**Point defects in crystals that contain ruthenium compared by defect formation energy and maximum shift of a host atom**

Each row of the table is one of 14 point defects in crystals that contain ruthenium, and the columns give the defect formation energy and maximum shift of a host atom. These values were obtained by calculation with PET-OMat-S in UPET.

```
crystal	crystal structure	defect	defect formation energy (eV)	max. shift of a host atom (Å)
Ru	fcc	Ru interstitial, cell of 28 atoms	7.05	1.055
AlCuRu	half-Heusler	Ru vacancy, cell of 23 atoms	-1.00	0.802
Ru3OsB8	Amm2	N interstitial, cell of 37 atoms	3.07	0.474
AlRu3	Fm-3m	Ru vacancy (next to 4 Al and 4 Ru), cell of 31 atoms	0.69	0.172
Ni2RuSi6	Immm	Ru interstitial, cell of 37 atoms	-0.83	0.166
YRu2Si2	I4/mmm	Ru vacancy, cell of 24 atoms	2.42	0.139
RuMoP	P-62m	H interstitial, cell of 28 atoms	0.82	0.135
Pt2Ru	Immm	Pt vacancy, cell of 26 atoms	1.52	0.132
Al6CoNi3Ru2	Cmmm	Al-on-Ni antisite (8-fold site), cell of 36 atoms	1.53	0.112
LaRu2Si2	I4/mmm	Si-on-Ru antisite, cell of 25 atoms	1.70	0.105
Al2NiAgRu	I4mm	Ni-on-Ru antisite, cell of 25 atoms	-0.34	0.080
PtRu5	P-6m2	Ru vacancy (site 1 of 3), +1.5% biaxial strain in the (0001) plane, cell of 23 atoms	2.23	0.071
ZrRu	CsCl type	Zr-on-Ru antisite, cell of 32 atoms	1.17	0.053
Al4NiRhRu2	R-3m	Ru-on-Rh antisite, cell of 32 atoms	0.81	0.024
```

The largest maximum shift of a host atom belongs to the Ru interstitial in Ru (1.055 Å), the smallest to the Ru-on-Rh antisite in Al4NiRhRu2 (0.024 Å). For maximum shift of a host atom and defect formation energy, this table shows no clear relation.